# Table of minimum direct gap and surface energy for films that contain tellurium

Using Quantum ESPRESSO 7.5 with PBEsol, minimum direct gap and surface energy were calculated for 9 films that contain tellurium. The table gives the results.

| crystal | crystal structure | film | minimum direct gap (eV) | surface energy (J/m²) |
|---|---|---|---|---|
| SrTe(110) | rock salt | 4.7 Å | 2.31 | 0.54 |
| Zn4CdTe2Se3(11-20) | R3m | 8.3 Å | 1.64 | 0.25 |
| CdHg2Te3(11-20) | P3m1 | 6.9 Å | 0.94 | 0.22 |
| GeSnTeS(11-20) | R3m | 8.2 Å | 0.76 | 0.29 |
| Bi2TeO2(101) | I4/mmm | 11.4 Å | 0.69 | 0.53 |
| Ge2SnTe2Se(010) | Cm | 6.3 Å | 0.57 | 0.43 |
| TaBiTe4(100) | Pmn2_1 | 5.8 Å | 0.49 | 0.40 |
| AuAsTe2(11-20) | P3m1 | 4.7 Å | 0.24 | 0.16 |
| Mg5TeS4(11-20) | R-3m | 5.7 Å | 0.16 | 0.94 |

The minimum direct gap ranges from 0.16 eV for Mg5TeS4(11-20) to 2.31 eV for SrTe(110). Within this set, the surface energy cannot be read off from the minimum direct gap.